The following table covers 15 crystals that contain indium. It shows their calculated densities of states near the Fermi level, obtained with LAK in VASP. A different method, PBE, was used to relax the structures first. The mean atomic mass follows from the formula alone. No calculation of the crystal is needed for it.

| crystal | structure | mean atomic mass (u) | DOS within 0.2 eV of the Fermi level (states/eV per atom) |
|---|---|---|---|
| Sc4AlInFe2 | Pmmm | 54.16 | 0.320 |
| Zr3Ti3In2C2 | P-4m2 | 67.09 | 0.577 |
| In4AsN3 | Amm2 | 72.03 | 0.104 |
| In3AsPN | P3m1 | 77.39 | 0.099 |
| MgIn2SbP | P6_3mc | 81.34 | 0.175 |
| Sc4AlInOs2 | Pmmm | 87.76 | 0.283 |
| InRh2Ge3 | Fmm2 | 89.75 | 0.418 |
| GaInSbAs | R3m | 95.31 | 0.073 |
| In3Sb2N | I-4m2 | 100.33 | 0.220 |
| YMgInAu | F-43m | 106.25 | 0.305 |
| InRh | CsCl type | 108.86 | 0.501 |
| Y4InPd4Bi | P4/m | 110.51 | 0.580 |
| In5Bi3 | R3m | 150.13 | 0.432 |
| La2InAgAu4 | R-3m | 161.05 | 0.487 |
| InPt5As | P4/mmm | 166.45 | 0.167 |

The density of states near the Fermi level is highest for Y4InPd4Bi (0.580 states/eV per atom) and lowest for GaInSbAs (0.073 states/eV per atom). Knowing the mean atomic mass of a crystal here tells us little about its density of states near the Fermi level. The two are not clearly related. The 4 crystals that contain arsenic have a mean density of states near the Fermi level of 0.111 states/eV per atom. For the rest, the mean is 0.391 states/eV per atom.